Calculated minimum optical phonon frequency and maximum zone-centre phonon frequency without LO shift, crystals of three elements

We calculate minimum optical phonon frequency and maximum zone-centre phonon frequency without LO shift for 18 crystals of three elements with PBE, running GPAW 26.7.0, and list the results below. The column of mean atomic mass comes from the chemical formula alone.

```
crystal                min. optical phonon at Γ (cm⁻¹)  mean atomic mass (u)  max. phonon at Γ, no LO shift (cm⁻¹)
K2BrCl (P4/mmm)                                  49.21                  48.4                                 133.6
Pb2SeS (P3m1)                                    39.67                 131.4                                 147.4
AgInTe2 (I-42d)                                  31.16                 119.5                                 155.6
LiInSn (half-Heusler)                           144.19                  80.2                                 207.7
Hg2SeS (P-4m2)                                   21.85                 128.1                                 211.9
Li2InTl (F-43m)                                 102.91                  83.3                                 246.1
Na2PdAs2 (Cmcm)                                  23.62                  60.4                                 277.2
Mn2ZnAl (P4/mmm)                                164.35                  50.6                                 307.7
In3AsP2 (P3m1)                                   42.39                  80.2                                 311.0
AgGaS2 (I-42d)                                   35.24                  60.4                                 343.8
GaInS3 (Cm)                                      59.56                  56.1                                 384.8
LiPSe2 (Cm)                                      59.87                  49.0                                 394.7
Sc3GaSi (Pm-3m)                                 −28.72                  46.5                                 470.1
CsReS4 (I4_1/amd)                               −30.20                  74.6                                 495.9
BePdF6 (R-3)                                    162.69                  28.7                                 571.4
LiFeN (P6_3mc)                                   61.79                  25.6                                 716.6
TaSbO5 (I4mm)                                  −151.40                  54.7                                 969.4
SnC3O8 (C2/m)                                  −849.54                  23.6                                1029.8
```

- SnC3O8 has the highest maximum zone-centre phonon frequency without LO shift in the table, at 1029.8 cm⁻¹, and K2BrCl the lowest, at 133.6 cm⁻¹.
- The maximum zone-centre phonon frequency without LO shift and the mean atomic mass tend to move in opposite directions: a higher maximum zone-centre phonon frequency without LO shift usually comes with a lower mean atomic mass.
- In3AsP2 and K2BrCl do not fit the tendency. With the higher maximum zone-centre phonon frequency without LO shift (311.0 cm⁻¹ against 133.6 cm⁻¹), In3AsP2 still has the higher mean atomic mass (80.2 u against 48.4 u).

The table lists imaginary frequencies as negative numbers. Where one appears, the structure is not stable in this form.